I ran PBEsol calculations in CP2K 2026.2 for 18 crystals of space group C2, and the table collects the resulting lattice parameter c and effective hole mass.

```
crystal        c (Å)  hole mass (mₑ)
AlGa3In6P10   5.7179             0.2
ScB3O6        6.5164             2.1
Si2GeSnO8     7.2726             2.9
Cd2SiGeAs2P2  5.7833             0.1
KLiTa2O6      5.5004             1.5
Al3GaIn6P10   5.7311             0.2
ZnCdHgS3      6.5684             0.6
Na2TaNbO6     5.5885             2.4
ZnHgPbS3      6.5202             0.4
ZnAu2SiSe2S2  5.6326             0.6
K2TaNbO6      6.2798             1.6
InB3O6        6.5785             2.6
Al2Au2SeS3    5.6480             0.6
Li2ZnSiSe2S2  5.3302             1.1
ScInSi2O7     4.7159             2.2
ZnAg2SiSe2S2  5.4214             1.0
ZnCu2SiSe2S2  5.3797             0.3
Cs2BiSbO4     5.9441             2.6
```

Here the lattice parameter c and the effective hole mass appear to go their own ways. Averaging the effective hole mass gives 2.2 mₑ for the 8 crystals that contain oxygen and 0.5 mₑ for all the others. For ZnCdHgS3 and InB3O6, the lattice parameters c of 6.5684 Å and 6.5785 Å are practically the same, while the effective hole masses of 0.6 mₑ and 2.6 mₑ differ clearly.